**Crystals of two elements and their density and volume per atom**

The table lists the density and volume per atom of 12 crystals of two elements, calculated with PBE in VASP. The column for mean atomic mass is derived from the formula, not from the calculations.

```
crystal              density (g/cm³)  volume per atom (Å³)  mean atomic mass (u)
MgF (rock salt)                 2.44                 14.71                  21.7
Si3C (P-4m2)                    2.68                 14.89                  24.1
PtGe (Pmc2_1)                  12.64                 17.58                 133.9
Ta3As4 (Im-3m)                 10.75                 18.59                 120.4
Ge5F (F-43m)                    5.57                 18.98                  63.7
CuSb2 (CdI2 type)               7.33                 23.20                 102.4
InSb3 (P4/mmm)                  6.06                 32.89                 120.0
BiTe (P2_1)                     8.25                 33.87                 168.3
Sr2Hf (P6_3/mmc)                5.38                 36.36                 117.9
CsCd2 (cubic Laves)             5.22                 37.96                 119.2
WTe4 (I-43m)                    5.61                 41.09                 138.8
NaSr2 (P3m1)                    1.45                 75.73                  66.1
```

On the whole, the density and the mean atomic mass rise together, with a higher density mostly matching a higher mean atomic mass. Si3C and NaSr2 run against this tendency. Si3C has the higher density of the two (2.68 g/cm³ against 1.45 g/cm³), yet its mean atomic mass is lower (24.1 u against 66.1 u). NaSr2 is less dense than Si3C despite heavier atoms. Its volume per atom is 75.73 Å³, whereas that of Si3C is 14.89 Å³. Density is the ratio of mean atomic mass to volume per atom. The larger volume of NaSr2 therefore explains its lower density. Another counterexample is PtGe. Although its density (12.64 g/cm³) is higher than that of BiTe (8.25 g/cm³), its mean atomic mass (133.9 u) is lower than that of BiTe (168.3 u). Although BiTe has heavier atoms than PtGe, its density is lower. The reason is the volume per atom, which is 33.87 Å³ for BiTe and 17.58 Å³ for PtGe. Density is mean atomic mass over this volume, so the larger volume outweighs the heavier atoms.